# A comparison of formation energy, Drude plasma energy and product of resistivity and mean free path for crystals of space group Pmn2_1

In the following table I have gathered the formation energy, Drude plasma energy and product of resistivity and mean free path of 7 crystals of space group Pmn2_1, which were obtained from r2SCAN calculations carried out in the unnamed code.

```
crystal  formation energy (eV/atom)  Drude plasma energy (eV)  resistivity × mean free path (×10⁻¹⁶ Ω m²)
CuSnSb                       0.0848                       6.0                                      12.978
AuSnSb                      -0.1012                       4.7                                      17.418
NiSnSb                      -0.1416                       4.9                                      17.330
NbWC                        -0.3757                       5.2                                      10.841
TiWN                        -0.9079                       4.7                                      10.803
ZrTiN                       -1.3679                       3.7                                      14.751
HfTiN                       -1.3682                       3.7                                      14.707
```

There is a tendency in the table for a higher formation energy to go together with a higher Drude plasma energy, even if not every crystal fits it. When AuSnSb and NbWC are compared, the tendency is reversed: AuSnSb has the higher formation energy, -0.1012 eV/atom against -0.3757 eV/atom, yet its Drude plasma energy is lower, 4.7 eV against 5.2 eV. Of all the crystals in the table, CuSnSb has the highest formation energy at 0.0848 eV/atom, while HfTiN has the lowest formation energy at -1.3682 eV/atom.